I ran rev-vdW-DF2 calculations in VASP 6.6.1 for 14 crystals of three elements, and the table gives the resulting density and formation energy. The mean atomic mass was derived from the formula rather than from the runs.

| crystal | structure | density (g/cm³) | formation energy (eV/atom) | mean atomic mass (u) |
|---|---|---|---|---|
| Co3Ni2Cu | P-3m1 | 9.19 | 0.01 | 59.6 |
| B4SbN3 | P-6m2 | 3.38 | 1.17 | 25.9 |
| ZrSn3Te8 | Cm | 6.42 | -0.28 | 122.3 |
| ZrMoS4 | P-6m2 | 4.39 | -1.19 | 52.6 |
| Sc3AlC | Pm-3m | 3.19 | -0.65 | 34.8 |
| Pb8Se7S | Pmmm | 8.03 | -0.58 | 140.2 |
| MgSn3O4 | P4mm | 5.15 | -1.69 | 55.6 |
| MgGeO3 | R3m | 3.79 | -1.84 | 29.0 |
| PtSnSe4 | P2/c | 7.26 | -0.38 | 104.9 |
| GeSeS | Pc | 3.92 | -0.30 | 61.2 |
| Ge2Sb2Te5 | P3m1 | 6.27 | -0.10 | 114.1 |
| AlB2As3 | Cmcm | 3.79 | 0.41 | 45.6 |
| ReMo3Te8 | Pmm2 | 8.17 | -0.15 | 124.6 |
| Mo2Te3S | P3m1 | 7.23 | -0.40 | 101.1 |

There was a general tendency for a higher mean atomic mass to go with a higher density. This did not hold for ZrSn3Te8 compared with Co3Ni2Cu. With a higher mean atomic mass of 122.3 u against 59.6 u, ZrSn3Te8 still had a lower density, 6.42 g/cm³ against 9.19 g/cm³. Even with heavier atoms, ZrSn3Te8 ended up less dense than Co3Ni2Cu, because its volume per atom of 31.6 Å³ was larger than the 10.8 Å³ of Co3Ni2Cu. Density follows directly from mean atomic mass divided by volume per atom.